Computed volumes per atom for a set of crystals that contain zinc

For 10 crystals that contain zinc, the volumes per atom were calculated with PET-OMat-S in UPET. The values are given below. The mean atomic mass requires no calculation beyond the formula.

```
crystal      structure  mean atomic mass (u)  volume per atom (Å³)
MnZnSO            P3m1                    42                17.160
MgZnNi            Imma                    49                14.605
ZnNi         CsCl type                    62                12.019
Zn5Se3S2         I-4m2                    63                22.209
ZnCu            P4/mmm                    64                12.955
Mn3Zn2Tl        P4/mmm                    83                15.835
Zn2Cd2Te3Se       P3m1                   102                31.380
BaZnTeSe           R3m                   102                30.917
ZnCd5Te6          P3m1                   116                35.220
ZnPb3            Fm-3m                   172                28.974
```

The mean atomic mass and the volume per atom tend to increase together. Against the tendency, the volume per atom of ZnCu is smaller than that of MnZnSO (12.955 Å³ against 17.160 Å³), although ZnCu has the higher mean atomic mass (64 u against 42 u). For ZnNi and Zn5Se3S2, the mean atomic masses nearly coincide at 62 u and 63 u, whereas the volume per atom is 12.019 Å³ for ZnNi and 22.209 Å³ for Zn5Se3S2.